Collected here are the minimum direct gaps of 11 crystals of three elements, as obtained from M06-2X calculations in VASP 6.6.1. All calculations start from structures relaxed earlier with r2SCAN. Derived from the formula alone, the mean atomic mass is not a calculated result.

| crystal | structure | minimum direct gap (eV) | mean atomic mass (u) |
|---|---|---|---|
| AlB2N3 | P3m1 | 8.8 | 15.1 |
| Al5GaN6 | P3m1 | 7.8 | 24.1 |
| AlAgO2 | P6_3/mmc | 7.7 | 41.7 |
| WSnO5 | C2 | 7.2 | 54.6 |
| ZnGeN2 | Pna2_1 | 6.8 | 41.5 |
| Zn3Se2S | P3m1 | 5.4 | 64.4 |
| Al5GaP6 | P3m1 | 5.3 | 32.5 |
| Al5GaAs6 | P3m1 | 4.7 | 54.5 |
| Cd3Se2S | P3m1 | 4.0 | 87.9 |
| Al5GaSb6 | P3m1 | 3.6 | 77.9 |
| Hg3Se2S | P3m1 | 2.4 | 132.0 |

In most cases, a crystal with a higher mean atomic mass has a smaller minimum direct gap. Against this trend, WSnO5 has a higher mean atomic mass than Al5GaP6 (54.6 u and 32.5 u), but a minimum direct gap that is larger, 7.2 eV as opposed to 5.3 eV. Taken on their own, the 3 crystals that contain nitrogen give a mean minimum direct gap of 7.8 eV, against 5.0 eV for the rest. At one end of the range lies AlB2N3, with a minimum direct gap of 8.8 eV. At the other lies Hg3Se2S, with 2.4 eV. The minimum direct gap decreases steadily through Al5GaN6 7.8 eV, Al5GaP6 5.3 eV, Al5GaAs6 4.7 eV, Al5GaSb6 3.6 eV, where a single element descends its group.